### Calculated Poisson's ratio and elastic constant C11 of crystals of space group F-43m

Below are 12 crystals of space group F-43m with their Poisson's ratio and elastic constant C11, as calculated using GPAW with PBE.

```json
[
  {"crystal": "NbMnAlCo", "Poisson's ratio": 0.2670, "C11 (GPa)": 352.81},
  {"crystal": "K2InTl", "Poisson's ratio": 0.3062, "C11 (GPa)": 22.37},
  {"crystal": "CsRbGeF6", "Poisson's ratio": 0.3192, "C11 (GPa)": 26.10},
  {"crystal": "Al5AuS8", "Poisson's ratio": 0.3280, "C11 (GPa)": 112.86},
  {"crystal": "CsRbSiF6", "Poisson's ratio": 0.3323, "C11 (GPa)": 24.46},
  {"crystal": "Na2InTl", "Poisson's ratio": 0.3381, "C11 (GPa)": 23.82},
  {"crystal": "LiMgCdPd", "Poisson's ratio": 0.3408, "C11 (GPa)": 77.33},
  {"crystal": "TiNiWMo", "Poisson's ratio": 0.3491, "C11 (GPa)": 276.36},
  {"crystal": "LaMgAlAu", "Poisson's ratio": 0.3781, "C11 (GPa)": 79.69},
  {"crystal": "LiMgHgPd", "Poisson's ratio": 0.3865, "C11 (GPa)": 76.27},
  {"crystal": "LuZnAlPd", "Poisson's ratio": 0.4002, "C11 (GPa)": 118.33},
  {"crystal": "SiPbO4", "Poisson's ratio": 0.4585, "C11 (GPa)": 90.85}
]
```

No clear relation between Poisson's ratio and elastic constant C11 shows up in this table. Poisson's ratio ranges from 0.2670 for NbMnAlCo up to 0.4585 for SiPbO4. Calculations of this kind do not show whether all of these crystals can be made, and some exist only on paper.